# Crystals of space group R3m that contain antimony: volume per atom and basal-plane lattice thermal conductivity at 300 K

The table lists the volume per atom and basal-plane lattice thermal conductivity at 300 K of 13 crystals of space group R3m that contain antimony, calculated with PBEsol in the unnamed code.

| crystal | volume per atom (Å³) | basal-plane lattice thermal conductivity at 300 K (W/(m K)) |
|---|---|---|
| In7Sb6As | 33.7 | 9 |
| In5Sb4As | 33.3 | 9 |
| AlIn4Sb5 | 33.5 | 11 |
| Al2In3Sb5 | 32.4 | 11 |
| AlGaIn2Sb4 | 31.7 | 12 |
| Ga7Sb3As4 | 25.2 | 17 |
| Ga3B2Sb5 | 24.0 | 19 |
| Ga5Sb4As | 27.4 | 19 |
| Ga7Sb2As4P | 23.9 | 19 |
| Ga4SbAs2P | 23.4 | 22 |
| AlGa4Sb5 | 28.7 | 28 |
| Al5SbAsP3 | 22.5 | 29 |
| Al2Ga3Sb5 | 28.8 | 29 |

No crystal in the table exceeds the volume per atom of In7Sb6As (33.7 Å³), and none falls below that of Al5SbAsP3 (22.5 Å³). Basal-plane lattice thermal conductivity at 300 K and volume per atom are negatively correlated in this set: crystals whose basal-plane lattice thermal conductivity at 300 K is higher mostly have a smaller volume per atom. Al2Ga3Sb5 and Ga7Sb2As4P run counter to this tendency. With 29 W/(m K), Al2Ga3Sb5 has a higher basal-plane lattice thermal conductivity at 300 K than Ga7Sb2As4P with 19 W/(m K), but a larger volume per atom: 28.8 Å³ compared with 23.9 Å³. Among the entries, 5 crystals contain indium. Their mean volume per atom is 32.9 Å³, against 25.5 Å³ for the rest of the table. Whether each of these crystals can actually be made is not established by such calculations. Some are known only on paper.